Crystals of three elements and their density, minimum direct gap and mean nearest-neighbour distance

Calculations with PBE+U+D3(BJ)-ATM, carried out in the unnamed code, yielded the density, minimum direct gap and mean nearest-neighbour distance of the 7 crystals of three elements shown in the table. No calculation is involved in the mean atomic mass, which is given by the formula of each crystal.

```
crystal           density (g/cm³)  mean atomic mass (u)  minimum direct gap (eV)  mean nearest-neighbour distance (Å)
ZrTiO4 (Pnc2)                4.91                    34                      3.3                               1.9362
ZrHfO4 (Pnc2)                7.42                    56                      4.5                               2.0438
Ce3HfO8 (P4/mmm)             7.86                    61                      2.3                               2.3042
ZrGeO4 (P4/nbm)              6.04                    38                      3.6                               1.8704
MgZnO2 (R-3m)                5.23                    30                      3.1                               2.1186
Ce3ZrO8 (P4/mmm)             6.90                    53                      2.3                               2.3074
ZrSiO4 (P4/nbm)              5.17                    31                      3.5                               1.7613
```

With 2.3074 Å, the mean nearest-neighbour distance of Ce3ZrO8 is the largest in the table. That of ZrSiO4, 1.7613 Å, is the smallest. As a rule, crystals whose minimum direct gap is larger have a smaller mean nearest-neighbour distance. One departure is seen for ZrHfO4, whose minimum direct gap of 4.5 eV is larger than the 3.5 eV of ZrSiO4, while its mean nearest-neighbour distance of 2.0438 Å is larger than the 1.7613 Å of ZrSiO4.